### Minimum direct gaps of crystals of space group Cm from calculation

The table lists 16 crystals of space group Cm with their minimum direct gaps, calculated with PBE in GPAW. Before these calculations, the crystal structures had been relaxed with PBEsol. Only the mean atomic mass is taken from the formula. The other values are calculated. Not all of these crystals have been made, and calculations like these cannot show whether they can be.

```
crystal,minimum direct gap (eV),mean atomic mass (u)
HfTi3O8,3.0,38
Al2GaInO6,2.8,33
YAl2GaN4,2.7,34
ZrTi3O8,2.7,30
Sc2Al3Ga2N7,2.5,29
Al3Ga3As2N4,2.0,41
Al3Ga3InN7,1.9,36
Zn3PbTe2Se2,1.3,102
AlIn4P5,1.1,64
Ga5As3P2,1.0,64
Cd6SeS5,1.0,76
HfSiC2,0.9,58
Zn3Cd4Te6Se,0.8,106
Ga7SbAs2P4,0.8,63
Hg3PbTe4,0.8,165
Mg3HgO4,0.7,42
```

- Among these crystals, Mg3HgO4 has the smallest minimum direct gap, 0.7 eV, while that of HfTi3O8 is largest, 3.0 eV.
- Crystals with a higher mean atomic mass mostly have a smaller minimum direct gap.
- Zn3PbTe2Se2 and Mg3HgO4 go against this tendency: Zn3PbTe2Se2 has the higher mean atomic mass (102 u against 42 u), yet its minimum direct gap, 1.3 eV, is larger than that of Mg3HgO4, 0.7 eV.